## Computed surface energy, band gap, ionisation energy and mean nearest-neighbour distance of films that contain gallium

For 10 films that contain gallium, we calculated surface energy, band gap, ionisation energy and mean nearest-neighbour distance with PBE as implemented in Quantum ESPRESSO, and the results are collected below.

```
crystal           crystal structure    film  surface energy (J/m²)  band gap (eV)  ionisation energy (eV)  mean nearest-neighbour distance (Å)
Ga5As2P3(100)                 I-4m2   5.9 Å                  0.708           0.36                    5.17                                 2.40
AlGa4P5(100)                   Imm2   5.8 Å                  0.838           0.53                    5.48                                 2.36
ScAlGaN3(11-20)                P3m1   6.1 Å                  1.996           0.84                    4.34                                 1.93
Ga2PN(11-20)                   P3m1   5.3 Å                  0.544           0.98                    5.41                                 2.02
AlGa2N3(11-20)                 P3m1   4.8 Å                  1.949           1.27                    5.39                                 1.86
GaIn2SbP2(11-20)               P3m1   4.3 Å                  0.293           1.57                    5.24                                 2.48
Ga2O3(110)                     C2/m  12.0 Å                  1.334           1.85                    6.84                                 1.86
Al3Ga2As3P2(100)               Imm2   4.0 Å                  0.571           1.94                    5.60                                 2.35
GaAlN2(010)                      Cm   6.3 Å                  1.911           2.21                    5.85                                 1.85
ScGaO3(100)                    C2/m  19.0 Å                  0.513           3.40                    6.45                                 1.91
```

There is a clear tendency in the table for a larger band gap to come with a higher ionisation energy. Look at GaIn2SbP2(11-20) and AlGa4P5(100) to see that the rule is not strict: GaIn2SbP2(11-20) has a larger band gap (1.57 eV against 0.53 eV), but a lower ionisation energy (5.24 eV against 5.48 eV). Likewise, when we compare GaAlN2(010) with Ga2O3(110), we see a larger band gap for GaAlN2(010) (2.21 eV vs. 1.85 eV) together with a lower ionisation energy (5.85 eV vs. 6.84 eV).